Crystals of space group P6/m: maximum atomic spin moment, lattice parameter a and formation energy

In VASP 6.6.1, with PBE, the maximum atomic spin moment, lattice parameter a and formation energy were calculated for 19 crystals of space group P6/m, and the table reports the results. Unlike the other columns, the mean atomic mass comes from the formula rather than from the calculations.

```
crystal     max. spin moment of an atom (μB)  mean atomic mass (u)  a (Å)  formation energy (eV/atom)
Ta6NbNi6C8                              0.00                 77.47  9.614                       0.038
Ta6NbMn6C8                              1.10                 76.40  9.579                       0.014
Cr7Ru6C8                                3.69                 50.78  9.569                       0.336
Ta7Mn6C8                                1.07                 80.59  9.567                       0.035
TaNb6Co6C8                              0.00                 56.57  9.553                       0.105
Ta7Co6C8                                0.00                 81.73  9.535                       0.036
Nb7Co6B2C6                              0.34                 52.27  9.525                      -0.070
Ta7Mn6B2C6                              0.84                 80.47  9.497                      -0.075
Ta7Fe6B2C6                              0.78                 80.73  9.465                      -0.084
V7Os6C8                                 0.00                 75.91  9.329                       0.252
V7Ru6C8                                 0.00                 50.43  9.191                       0.146
V7Ni6C8                                 1.91                 38.33  9.188                       0.051
Nb7Mn6B6C2                              0.00                 50.90  9.176                      -0.454
V7Co6B2C6                               2.07                 38.28  9.125                      -0.112
NbV6Fe6C8                               0.17                 39.51  9.092                       0.015
Ta7Fe6B8                                0.98                 80.39  9.056                      -0.635
Nb7Ni6B8                                0.00                 51.86  8.943                      -0.549
Ta7Co6B8                                0.26                 81.27  8.893                      -0.627
Ti7Co6B8                                0.00                 36.91  8.808                      -0.759
```

The lattice parameter a and the formation energy tend to rise together: crystals with a larger lattice parameter a mostly show a higher formation energy. An exception is Ta6NbMn6C8 against V7Os6C8: Ta6NbMn6C8 has the larger lattice parameter a of the two (9.579 Å against 9.329 Å), yet its formation energy of 0.014 eV/atom is lower than that of V7Os6C8 (0.252 eV/atom). Nearly equal in lattice parameter a, at 9.188 Å and 9.176 Å, V7Ni6C8 and Nb7Mn6B6C2 still differ clearly in formation energy, at 0.051 eV/atom and -0.454 eV/atom.